## Minimum direct gap and effective hole mass of crystals that contain titanium

This table gives calculated minimum direct gap and effective hole mass of 9 crystals that contain titanium. The calculations were done with mBJ in VASP 6.6.1. All structures were taken from an earlier relaxation with PBEsol. Mean atomic masses are taken from the formulas, not from the calculations.

```
crystal,mean atomic mass (u),minimum direct gap (eV),hole mass (mₑ)
Zr2TiSiO8 (I-4m2),32,4.55,6.44
ZrHfTiGeO8 (I-4),43,4.40,2.42
TiSiSn2O8 (I-4m2),37,3.86,6.67
HfTiPb2O6 (P4mm),74,3.57,0.62
Sr3ZrTi2O9 (P-3m1),40,3.44,1.38
TiGeO3 (P4mm),34,3.06,0.73
TiSnPb2O6 (I4mm),68,3.01,0.73
HfTiSn2O6 (I4mm),56,2.65,0.57
TiSi2C3 (P3m1),23,1.67,0.82
```

TiSiSn2O8 has the largest effective hole mass in the table (6.67 mₑ), and HfTiSn2O6 has the smallest effective hole mass (0.57 mₑ). A larger effective hole mass tends to come with a larger minimum direct gap.

TiSi2C3 and HfTiPb2O6 go against this. TiSi2C3 has the larger effective hole mass (0.82 mₑ against 0.62 mₑ), yet its minimum direct gap, 1.67 eV, is smaller than that of HfTiPb2O6, 3.57 eV. The mean effective hole mass is 4.64 mₑ among the 3 crystals that contain silicon and 1.07 mₑ among the others.